**Calculated Young's modulus, elastic constant C12 and minimum optical phonon frequency of crystals of space group R3m**

The table lists 7 crystals of space group R3m with their Young's modulus, elastic constant C12 and minimum optical phonon frequency. We calculate all values with rVV10 in the unnamed code.

| crystal | Young's modulus (GPa) | C12 (GPa) | min. optical phonon at Γ (cm⁻¹) |
|---|---|---|---|
| In2TeSe | 34.02 | 18 | 34.4 |
| ReTeS | 44.37 | 23 | 105.2 |
| ReSeS | 47.23 | 13 | 155.9 |
| BiSbTeSe2 | 54.40 | 25 | 45.5 |
| GeSb2Se4 | 57.03 | 26 | 36.8 |
| WSe2 | 80.49 | 38 | 164.0 |
| WO2 | 158.49 | 168 | 464.5 |

The table shows a trend. The Young's modulus is usually higher in crystals whose elastic constant C12 is higher. An exception is In2TeSe against ReSeS: In2TeSe has the higher elastic constant C12 of the two (18 GPa against 13 GPa), yet its Young's modulus of 34.02 GPa is lower than that of ReSeS (47.23 GPa). The mean Young's modulus is 44.26 GPa for the 3 crystals that contain tellurium and 85.81 GPa for all others.